# A table of computed refractive indices for crystals of two elements

We calculated the refractive indices of 6 crystals of two elements with PBE+D3(BJ). The runs were done in Quantum ESPRESSO 7.5. The table below collects the results. The geometries come from an earlier relaxation with PBE. The mean atomic mass column requires no calculation. The formula alone determines it.

| crystal | structure | mean atomic mass (u) | long-wavelength refractive index |
|---|---|---|---|
| CsCl | CsCl type | 84.2 | 1.66 |
| CsBr | CsCl type | 106.4 | 1.71 |
| MgTe | wurtzite | 76.0 | 2.35 |
| SiC | zinc blende | 20.0 | 2.64 |
| SiC | P6_3mc | 20.0 | 2.67 |
| AlP | zinc blende | 29.0 | 2.85 |

The refractive index reaches its maximum of 2.85 for AlP. Its minimum, 1.66, belongs to CsCl. A higher refractive index usually goes with a lower mean atomic mass in this set. AlP and SiC (zinc blende) form an exception. AlP leads in refractive index, with 2.85 against 2.64. Its mean atomic mass is higher nonetheless, with 29.0 u against 20.0 u.